Point defects in crystals that contain oxygen: maximum atomic spin moment and gap between filled and empty levels

Here we look at 9 point defects in crystals that contain oxygen. For each one, PBEsol calculations in the unnamed plane-wave code gave the maximum atomic spin moment and gap between filled and empty levels shown in the table.

```json
[
  {"crystal": "Li3BiO4", "crystal structure": "P2/c", "defect": "4.17% F", "max. spin moment of an atom (μB)": 0.2, "gap between filled and empty levels (eV)": 0.00},
  {"crystal": "CaTiO3", "crystal structure": "Pnma", "defect": "P-doped, cell of 40 atoms", "max. spin moment of an atom (μB)": 0.4, "gap between filled and empty levels (eV)": 0.19},
  {"crystal": "MgZnSi2O6", "crystal structure": "R3", "defect": "25% V", "max. spin moment of an atom (μB)": 0.8, "gap between filled and empty levels (eV)": 0.04},
  {"crystal": "CaO", "crystal structure": "rock salt", "defect": "Si-doped, cell of 32 atoms", "max. spin moment of an atom (μB)": 0.8, "gap between filled and empty levels (eV)": 0.00},
  {"crystal": "TiNi4SiO8", "crystal structure": "F-43m", "defect": "Sb-doped, cell of 28 atoms", "max. spin moment of an atom (μB)": 1.5, "gap between filled and empty levels (eV)": 0.00},
  {"crystal": "LiNbO3", "crystal structure": "R-3", "defect": "Ru-doped, cell of 40 atoms", "max. spin moment of an atom (μB)": 1.5, "gap between filled and empty levels (eV)": 1.02},
  {"crystal": "GeO2", "crystal structure": "P4_12_12", "defect": "Ni-doped, cell of 24 atoms", "max. spin moment of an atom (μB)": 2.0, "gap between filled and empty levels (eV)": 0.42},
  {"crystal": "Lu2NbVO8", "crystal structure": "I-4", "defect": "Eu-doped, cell of 24 atoms", "max. spin moment of an atom (μB)": 5.9, "gap between filled and empty levels (eV)": 0.15},
  {"crystal": "Gd2SeO2", "crystal structure": "P-3m1", "defect": "16.7% F", "max. spin moment of an atom (μB)": 6.7, "gap between filled and empty levels (eV)": 0.00}
]
```

Sorting by maximum atomic spin moment does not sort the crystals by gap between filled and empty levels in any clear way, so the two seem unrelated in this table.